### A table of entropy at 298 K, elastic constant C11 and Young's modulus for crystals that contain rhodium

The table below lists 18 crystals that contain rhodium with their entropy at 298 K, elastic constant C11 and Young's modulus, all of them calculated with PBEsol in VASP.

```
crystal       structure  entropy at 298 K (J/(K·mol of atoms))  C11 (GPa)  Young's modulus (GPa)
NaTl2RhF6         Fm-3m                                   35.4       92.4                   54.3
YRh           CsCl type                                   39.0      165.3                  101.6
LiAl2Rh         Heusler                                   23.7      170.8                  166.1
SrRh2       cubic Laves                                   40.5      175.7                  120.3
RhBi          NiAs type                                   43.2      177.3                  128.4
SrRh2P2          I4/mmm                                   31.7      200.1                  113.2
RhTe2              Pa-3                                   38.1      209.8                  147.5
Al3Rh        Cu3Au type                                   27.0      216.8                  140.4
LiRhO2             R-3m                                   17.3      260.7                  136.1
ZnRh          CsCl type                                   32.3      264.3                  219.4
ZrRh3        Cu3Au type                                   32.5      349.9                  317.6
Al3PtRhIr          P4mm                                   30.3      371.5                  234.3
BeRh          CsCl type                                   22.0      404.9                  294.3
TaRh             P4/mmm                                   37.4      429.0                  254.9
NiRh3             P-6m2                                   32.1      445.6                  280.7
NbRh3        Cu3Au type                                   30.5      447.1                  415.7
Rh2P       antifluorite                                   25.7      525.1                  256.6
RhRu              P-3m1                                   29.0      566.7                  398.2
```

RhRu comes out with the highest elastic constant C11 in the table, 566.7 GPa, while NaTl2RhF6 has the lowest, 92.4 GPa. There is a tendency here: where the elastic constant C11 is higher, the Young's modulus is usually higher too. Compare SrRh2P2 with LiAl2Rh. The elastic constant C11 is higher for SrRh2P2 (200.1 GPa against 170.8 GPa), but the Young's modulus of SrRh2P2 is lower (113.2 GPa against 166.1 GPa). Another exception shows up when you put TaRh next to ZrRh3. The elastic constant C11 of TaRh is higher, 429.0 GPa to 349.9 GPa, while its Young's modulus is lower, 254.9 GPa to 317.6 GPa.